Degree of spin polarisation near the Fermi level, density of states near the Fermi level and maximum atomic spin moment computed for crystals that contain vanadium

For 10 crystals that contain vanadium, degree of spin polarisation near the Fermi level, density of states near the Fermi level and maximum atomic spin moment were calculated with RPBE using SIESTA 5.4.2. The results are given below. Structures used in these calculations had been relaxed with PBEsol. The column for mean atomic mass is derived from the composition alone.

| crystal | degree of spin polarisation (%) | DOS within 0.2 eV of the Fermi level (states/eV per atom) | max. spin moment of an atom (μB) | mean atomic mass (u) |
|---|---|---|---|---|
| TiVO4 (Cmmm) | 99.90 | 0.466 | 0.93 | 27.1 |
| VO2 (rutile) | 98.51 | 0.466 | 1.04 | 27.6 |
| VO2 (P4_2/mnm) | 98.56 | 0.469 | 1.03 | 27.6 |
| Na2VCS (P-6m2) | 34.44 | 0.602 | 1.33 | 28.2 |
| VFeO3 (R32) | 19.08 | 0.732 | 3.60 | 31.0 |
| NbVO4 (I-4m2) | 89.82 | 0.546 | 1.69 | 34.6 |
| HfVN2F2 (Pm) | 100.00 | 0.386 | 1.05 | 49.2 |
| Zr2VN (P6_3/mmc) | 29.10 | 0.898 | 1.50 | 61.8 |
| V2FeRu (P4/mmm) | 40.71 | 1.159 | 1.44 | 64.7 |
| VTl2CS (P-6m2) | 73.84 | 0.514 | 1.04 | 100.8 |

On the whole, maximum atomic spin moment decreases as degree of spin polarisation near the Fermi level increases. Entries with a higher degree of spin polarisation near the Fermi level mostly show a smaller maximum atomic spin moment. NbVO4 and Na2VCS deviate from this tendency. NbVO4 has the higher degree of spin polarisation near the Fermi level of the two (89.82 % against 34.44 %), yet its maximum atomic spin moment is larger than that of Na2VCS (1.69 μB against 1.33 μB). Maximum atomic spin moment ranges from 0.93 μB for TiVO4 to 3.60 μB for VFeO3.